Films with (110) faces that contain gold: mean nearest-neighbour distance and work function

For 10 films with (110) faces that contain gold, the table gives mean nearest-neighbour distance and work function as calculated with PBEsol in SIESTA.

```
crystal	crystal structure	film	mean nearest-neighbour distance (Å)	work function (eV)
La2ZnAu3(110)	–	8 Å, Zn at the surface	2.794	2.560
Al3Cu5Au2(110)	–	10 Å, Au at the surface	2.550	4.667
In2Cu3Au9Sn4(110)	–	8 Å, Sn at the surface	2.776	4.471
Cu2AuSn(110)	Cmcm	10.0 Å	2.589	4.419
La2Au3Pd(110)	–	8 Å, Pd at the surface	2.764	3.137
Ni2AuPt(110)	–	8 Å, Au at the surface	2.547	4.914
La2InAu3(110)	–	8 Å, In at the surface	2.877	3.103
LuAu(110)	CsCl type	7.4 Å	2.930	3.039
Al4In2Cu3Au9(110)	–	8 Å, Al at the surface	2.725	4.738
LaAu2(110)	–	8 Å, Au at the surface	2.855	3.046
```

A larger mean nearest-neighbour distance tends to go with a smaller work function. Compare La2InAu3(110) with La2ZnAu3(110): mean nearest-neighbour distance 2.877 Å against 2.794 Å, work function 3.103 eV against 2.560 eV. The mean nearest-neighbour distance of La2InAu3(110) is larger, and still its work function is larger. Averaged over the 4 crystals that contain lanthanum, the work function is 2.962 eV, against 4.375 eV for the others.